# Computed density of states near the Fermi level and mean nearest-neighbour distance of selected crystals of space group Pm-3m

Table contents: density of states near the Fermi level and mean nearest-neighbour distance of 15 crystals of space group Pm-3m, from AM05 calculations performed with VASP. The mean atomic mass column is obtained from composition alone, not from the calculations.

```
crystal  DOS within 0.2 eV of the Fermi level (states/eV per atom)  mean nearest-neighbour distance (Å)  mean atomic mass (u)
YB6                                                            0.1                               1.8169                  22.0
ZnNi3C                                                         0.8                               2.0128                  50.7
MgNi3C                                                         0.9                               2.0416                  42.5
CdNi3N                                                         0.6                               2.0558                  60.5
TaV3C4                                                         0.5                               2.1102                  47.7
Hf3TiN4                                                        0.4                               2.2154                  79.9
Zr3TiN4                                                        0.4                               2.2413                  47.2
Zr3TaC4                                                        0.2                               2.2995                  62.8
Zr3HfC4                                                        0.1                               2.3242                  62.5
Si                                                             0.4                               2.5036                  28.1
La3SnO                                                         0.9                               2.7028                 110.3
La3ZrO                                                         1.0                               2.7117                 104.8
Hg4Se3S                                                        0.5                               2.8195                 133.9
In                                                             0.5                               3.0162                 114.8
Bi                                                             0.6                               3.2281                 209.0
```

The data show a general trend of mean atomic mass rising with mean nearest-neighbour distance. Si deviates from this trend: its mean nearest-neighbour distance (2.5036 Å) exceeds that of CdNi3N (2.0558 Å), yet its mean atomic mass (28.1 u) is lower than that of CdNi3N (60.5 u). The mean nearest-neighbour distance of Bi, 3.2281 Å, is the maximum of the set. The minimum, 1.8169 Å, belongs to YB6.